Table of elastic constant C13 and minimum optical phonon frequency for crystals that contain titanium

This table holds the elastic constant C13 and minimum optical phonon frequency of 9 crystals that contain titanium. The numbers come from rigid-ion Morse calculations run in LAMMPS.

```
crystal             C13 (GPa)  min. optical phonon at Γ (cm⁻¹)
TiSiO4 (P-42_1m)        186.2                            159.2
TiSiO4 (I-4m2)          183.8                            249.5
TiZn2SiO6 (P4/mmm)      136.9                           -255.5
Zr2TiSiO8 (I-4m2)       126.5                             99.7
SrCaTi2O6 (P4/mmm)      123.7                            -69.9
Sr3ZrTi2O9 (P-3m1)      102.3                            109.1
Sr3Ti2SnO9 (P-3m1)       89.6                            115.9
Ti2ZnNiO6 (R3)           83.3                            149.8
Ti2CoNiO6 (R3)           81.1                            153.2
```

TiSiO4 (P-42_1m) has the highest elastic constant C13 in the table, with 186.2 GPa. Ti2CoNiO6 has the lowest elastic constant C13, with 81.1 GPa. We find no clear link between elastic constant C13 and minimum optical phonon frequency in this data. Negative entries in the phonon table are imaginary frequencies. If one appears, the structure is not stable as given. Whether all of these crystals can be made is not clear from these calculations. Some of them exist only on paper.